# Minimum direct gap and electron affinity across films that contain antimony

What follows are the calculated minimum direct gap and electron affinity of 12 films that contain antimony. The method was HSE06@PBE, and the program was GPAW. A separate method, r2SCAN, was used to relax the structures first.

| crystal | crystal structure | film | minimum direct gap (eV) | electron affinity (eV) |
|---|---|---|---|---|
| Sb2O3(001) | Pccn | 5.4 Å | 1.35 | 5.1 |
| Ga3Sb2P(010) | Imm2 | 18.7 Å | 0.92 | 4.0 |
| Al4GaSb5(010) | Imm2 | 10.9 Å | 1.76 | 3.9 |
| Al2GaSb3(010) | Imm2 | 19.6 Å | 1.62 | 3.8 |
| Al3Ga3Sb2As4(010) | Cm | 18.8 Å | 1.33 | 3.8 |
| Al2SbP(11-20) | P3m1 | 18.4 Å | 1.43 | 3.6 |
| AlIn2Sb3(11-20) | P3m1 | 4.5 Å | 1.88 | 3.5 |
| AlSb(11-20) | wurtzite | 4.4 Å | 2.20 | 3.5 |
| Al2GaInSb2P2(010) | Cm | 8.3 Å | 1.65 | 3.5 |
| InAlSb2(11-20) | P3m1 | 4.5 Å | 2.05 | 3.5 |
| KSb2(010) | C2/m | 8.4 Å | 0.69 | 3.4 |
| Li9Bi2Sb(001) | Immm | 14.0 Å | 1.33 | 2.8 |

For this set of crystals, the minimum direct gap does not track the electron affinity. The minimum direct gap spans a range from 0.69 eV for KSb2(010) to 2.20 eV for AlSb(11-20).